### A table of work function and density of states near the Fermi level for films that contain zinc

Listed below are 13 films that contain zinc with their work function and density of states near the Fermi level, each worked out in VASP with PBEsol.

| crystal | crystal structure | film | work function (eV) | DOS within 0.2 eV of the Fermi level (states/eV per atom) |
|---|---|---|---|---|
| Mg3ZnCu2O6(100) | – | 13 Å, Cu at the surface | 5.43 | 0.41 |
| ZnAlPt6(111) | – | 9 Å, Al at the surface | 5.26 | 0.86 |
| Zn2PdPt(110) | Pmmm | 6.6 Å | 4.97 | 0.35 |
| ZnSiBiAs(11-20) | R3m | 6.2 Å | 4.75 | 0.48 |
| Nb9Zn2Sn(111) | – | 7 Å, Zn at the surface | 4.72 | 1.40 |
| ZnAlGa2Cu2(110) | – | 8 Å, Zn at the surface | 4.37 | 0.32 |
| ZnAl2HgPd2(110) | – | 8 Å, Hg at the surface | 4.20 | 0.45 |
| Zn3SeO2(10-10) | – | 8 Å, Se at the surface | 4.12 | 0.14 |
| Zn2Al3(001) | Immm | 7.1 Å | 4.09 | 0.49 |
| Li2ZnGe(110) | F-43m | 6.5 Å | 3.96 | 0.35 |
| MgZn2(001) | C2/c | 4.8 Å | 3.94 | 0.45 |
| LaYMg4Zn4(100) | – | 9 Å, Y at the surface | 3.55 | 0.73 |
| Mg2Zn(001) | – | 14 Å, Mg at the surface | 3.45 | 0.36 |

The density of states near the Fermi level does not follow the work function in any obvious way across this set of crystals. No crystal here goes above the density of states near the Fermi level of Nb9Zn2Sn(111), which is 1.40 states/eV per atom, or below that of Zn3SeO2(10-10), which is 0.14 states/eV per atom. Compare ZnSiBiAs(11-20) with Nb9Zn2Sn(111): the work function is almost equal, 4.75 eV against 4.72 eV, while the density of states near the Fermi level is 0.48 states/eV per atom against 1.40 states/eV per atom.